Lattice parameter c, mean nearest-neighbour distance and band gap of crystals of space group Pnnm

The table lists the lattice parameter c, mean nearest-neighbour distance and band gap of 9 crystals of space group Pnnm, calculated with rev-vdW-DF2 in VASP.

```
crystal  c (Å)  mean nearest-neighbour distance (Å)  band gap (eV)
MnS2      3.22                                 2.23            0.0
CuCl2     3.28                                 2.27            0.0
CoTe2     3.89                                 2.57            0.0
FeS2      3.37                                 2.22            0.8
MnO2      2.86                                 1.88            0.0
WTeSe     3.42                                 2.61            0.8
FeTe2     3.87                                 2.54            0.0
CdF2      3.56                                 2.23            2.8
FeSe2     3.58                                 2.36            0.3
```

Of all the entries, CoTe2 has the largest lattice parameter c, at 3.89 Å. The smallest lattice parameter c, 2.86 Å, is found for MnO2. The mean nearest-neighbour distance and the lattice parameter c broadly move together: crystals with a larger mean nearest-neighbour distance generally have a larger lattice parameter c.

For WTeSe and FeTe2 the order is different: WTeSe has the larger mean nearest-neighbour distance (2.61 Å versus 2.54 Å), while its lattice parameter c (3.42 Å) is smaller than that of FeTe2 (3.87 Å). With one element replaced by the next one down its group each time, the lattice parameter c rises throughout: FeS2 3.37 Å, FeSe2 3.58 Å, FeTe2 3.87 Å.